Here are the mean nearest-neighbour distance and surface energy of 8 films with (111) faces, as obtained from PET-MAD-S 1.6 calculations with UPET.

<table>
<tr><th>crystal</th><th>crystal structure</th><th>film</th><th>mean nearest-neighbour distance (Å)</th><th>surface energy (J/m²)</th></tr>
<tr><td>CaF2(111)</td><td>fluorite</td><td>12.5 Å</td><td>2.3417</td><td>0.50</td></tr>
<tr><td>Mo(111)</td><td>bcc</td><td>6.3 Å</td><td>2.5795</td><td>3.25</td></tr>
<tr><td>K2PtBr6(111)</td><td>Fm-3m</td><td>17.3 Å</td><td>2.7281</td><td>0.08</td></tr>
<tr><td>Cs2TeCl6(111)</td><td>Fm-3m</td><td>6.2 Å</td><td>2.7937</td><td>0.09</td></tr>
<tr><td>LiAl3(111)</td><td>Cu3Au type</td><td>11.6 Å</td><td>2.8020</td><td>0.84</td></tr>
<tr><td>In2Au(111)</td><td>antifluorite</td><td>7.7 Å</td><td>2.8273</td><td>0.63</td></tr>
<tr><td>Cd3Pd(111)</td><td>Cu3Au type</td><td>9.6 Å</td><td>2.8569</td><td>0.74</td></tr>
<tr><td>In(111)</td><td>bcc</td><td>6.4 Å</td><td>3.0926</td><td>0.34</td></tr>
</table>

There is no clear trend between the surface energy and the mean nearest-neighbour distance here. In(111) has the largest mean nearest-neighbour distance in the table at 3.0926 Å, and CaF2(111) the smallest mean nearest-neighbour distance at 2.3417 Å.